Using MACE 0.3.16 at the MACE-MPA-0+D3(BJ) level, the distance to the site's neighbours and change in volume per atom were worked out for 6 vanadium-doped crystals that contain selenium, as the table shows.

| crystal | crystal structure | defect | mean distance to neighbours (Å) | change in volume (%) |
|---|---|---|---|---|
| MoSe2 | P6_3/mmc | V-doped, cell of 24 atoms | 2.485 | -0.14 |
| W2SeS3 | P3m1 | V-doped, +1% biaxial strain in the (0001) plane, cell of 24 atoms | 2.376 | -0.15 |
| WMoSe4 | P-3m1 | V-doped, cell of 36 atoms | 2.497 | -0.16 |
| W2Mo2Te3Se5 | P3m1 | V-doped, cell of 36 atoms | 2.585 | -0.18 |
| ZrHf3Se8 | P2/m | V-doped, cell of 24 atoms | 2.554 | -2.70 |
| InSe | R3m | V-doped, cell of 28 atoms | 2.668 | -5.67 |

The largest distance to the site's neighbours belonged to V-doped InSe (2.668 Å), the smallest to V-doped W2SeS3 (2.376 Å). Broadly, the crystals with the larger changes in volume per atom were those with the smaller distances to the site's neighbours. Not every pair followed this tendency. V-doped MoSe2 had the larger change in volume per atom (-0.14 % against -0.15 % for V-doped W2SeS3), yet its distance to the site's neighbours was larger: 2.485 Å against 2.376 Å. Averaged over the 3 crystals that contain tungsten, the distance to the site's neighbours came to 2.486 Å. For the others it was 2.569 Å.